Calculated electron affinity, ionisation energy and minimum direct gap for films with (001) faces

The electron affinity, ionisation energy and minimum direct gap below were calculated for 13 films with (001) faces with r2SCAN, using VASP 6.6.1.

| crystal | crystal structure | film | electron affinity (eV) | ionisation energy (eV) | minimum direct gap (eV) |
|---|---|---|---|---|---|
| CaZnF4(001) | I4_1/a | 5.5 Å | 2.683 | 8.51 | 5.85 |
| CaCl2(001) | Pnnm | 10.3 Å | 1.345 | 7.08 | 5.79 |
| MgHf2O5(001) | Cmcm | 5.2 Å | 1.857 | 5.69 | 4.21 |
| CaI2(001) | Pnnm | 13.7 Å | 2.228 | 6.39 | 4.17 |
| BaGeO3(001) | P2_12_12_1 | 19.3 Å | 1.400 | 5.43 | 4.11 |
| HfTiO4(001) | C2/m | 6.5 Å | 3.229 | 6.98 | 3.87 |
| MoPbO4(001) | I4_1/a | 6.0 Å | 3.947 | 7.40 | 3.61 |
| MgSe(001) | rock salt | 5.4 Å | 2.752 | 5.82 | 3.28 |
| ZnSb(001) | Pbca | 4.0 Å | 3.594 | 4.60 | 1.35 |
| SiGe2(001) | C2/c | 12.9 Å, H-capped | 3.498 | 4.62 | 1.12 |
| Pb2TeSe(001) | C2/m | 14.5 Å | 3.417 | 4.25 | 0.83 |
| Sr2PdO3(001) | Immm | 6.4 Å | 2.384 | 3.02 | 0.76 |
| YN(001) | rock salt | 12.1 Å | 2.695 | 3.33 | 0.63 |

The minimum direct gap ranges from 0.63 eV for YN(001) to 5.85 eV for CaZnF4(001). Crystals with a higher ionisation energy mostly have a larger minimum direct gap as well. One exception is MoPbO4(001) compared with MgHf2O5(001): a higher ionisation energy (7.40 eV against 5.69 eV), but a smaller minimum direct gap (3.61 eV against 4.21 eV). A further exception: with 5.82 eV against 5.43 eV, MgSe(001) has a higher ionisation energy than BaGeO3(001), yet a smaller minimum direct gap (3.28 eV against 4.11 eV).